We report the change in volume per atom, maximum atomic spin moment, gap between filled and empty levels and distance to the site's neighbours of 8 point defects in crystals that contain oxygen. All values were obtained from PBEsol calculations performed with the unnamed code.

| crystal | crystal structure | defect | change in volume (%) | max. spin moment of an atom (μB) | gap between filled and empty levels (eV) | mean distance to neighbours (Å) |
|---|---|---|---|---|---|---|
| BiFeO3 | R3c | Au-doped, cell of 40 atoms | 2.134 | 3.545 | 0.285 | 2.190 |
| LaAlO3 | R-3c | 7.14% Ni | 0.223 | 0.755 | 0.000 | 1.930 |
| SnO2 | rutile | 12.5% P | 13.389 | 0.515 | 0.000 | 2.422 |
| LaLuY2O6 | Pm | Sr-doped, cell of 30 atoms | 2.746 | 0.370 | 0.184 | 2.575 |
| Ca2SiO4 | I4/mmm | Sb-doped, cell of 35 atoms | 7.227 | 0.204 | 0.000 | 2.035 |
| Lu3GaO6 | R-3 | Pb-doped, cell of 40 atoms | 3.792 | 0.149 | 0.057 | 2.269 |
| ZnAlInO4 | Imma | Cd-doped, cell of 28 atoms | 0.143 | 0.133 | 0.000 | 2.191 |
| SiO2 | C2/c | H-doped, cell of 36 atoms | 1.398 | 0.131 | 1.130 | 1.765 |

For the crystals listed, the maximum atomic spin moment shows no evident dependence on the gap between filled and empty levels.